## Crystals of space group P-3m1 that contain silicon: density, elastic constant C33 and elastic constant C13

The table lists the density, elastic constant C33 and elastic constant C13 of 15 crystals of space group P-3m1 that contain silicon, all calculated with MACE-MPA-0 in MACE.

| crystal | density (g/cm³) | C33 (GPa) | C13 (GPa) |
|---|---|---|---|
| CdCu2SiO4 | 5.682 | 340.07 | 108.88 |
| MgCu2SiO4 | 4.647 | 302.63 | 98.99 |
| Ta2Co3Si4 | 8.332 | 301.04 | 145.61 |
| Fe3Ni6Si2Ge | 7.682 | 293.26 | 113.66 |
| Mn2CdSiO6 | 5.101 | 289.27 | 107.62 |
| AlIr2Si2 | 10.287 | 283.17 | 171.45 |
| ZnCu2SiO4 | 5.427 | 280.02 | 109.14 |
| CoIr2Si6 | 7.629 | 253.07 | 154.86 |
| CoPt2Si6 | 7.478 | 229.49 | 139.48 |
| Ir2RuSi6 | 7.749 | 220.37 | 156.26 |
| MgCu2SiS4 | 3.249 | 218.88 | 34.75 |
| MgCu2SiSe4 | 4.317 | 179.11 | 37.23 |
| Cs2SiSnO4 | 5.862 | 146.55 | 20.45 |
| SrSi2Sn2 | 4.737 | 56.43 | 29.43 |
| SrSi2Pb2 | 6.451 | 49.74 | 30.47 |

In most cases, a higher elastic constant C13 went with a higher density. The tendency did not hold for MgCu2SiO4 and Cs2SiSnO4. MgCu2SiO4 had an elastic constant C13 of 98.99 GPa and a density of 4.647 g/cm³, while Cs2SiSnO4 had 20.45 GPa and 5.862 g/cm³, so the higher elastic constant C13 came with the lower density.